**Results for films with (010) faces: ionisation energy and electron affinity**

For 12 films with (010) faces, the table gives the ionisation energy and electron affinity as calculated with r2SCAN in GPAW.

| crystal | crystal structure | film | ionisation energy (eV) | electron affinity (eV) |
|---|---|---|---|---|
| RuAs4(010) | P2_1/c | 10.2 Å | 4.952 | 4.7 |
| Al4As3P(010) | Cm | 6.0 Å | 5.793 | 4.4 |
| Al3As2P(010) | Imm2 | 17.9 Å | 5.705 | 4.3 |
| Ga2InAs3(010) | Imm2 | 18.7 Å | 5.137 | 4.2 |
| GaIn2Sb3(010) | Imm2 | 13.5 Å | 4.649 | 4.1 |
| AlIn2AsP2(010) | Cm | 10.3 Å | 5.470 | 4.1 |
| PbSnS2(010) | Amm2 | 6.1 Å | 4.926 | 4.0 |
| SiSn(010) | Imm2 | 11.1 Å, H-capped | 4.712 | 3.8 |
| ZnBeHgTe3(010) | Cm | 8.5 Å | 5.421 | 3.4 |
| YScInN3(010) | Imm2 | 9.5 Å | 3.951 | 2.3 |
| Y2Si2O7(010) | P2_1/c | 10.8 Å | 6.671 | 1.9 |
| KCSN(010) | Pbcm | 16.4 Å | 6.192 | 1.6 |

Between ionisation energy and electron affinity, the values in the table reveal no clear connection.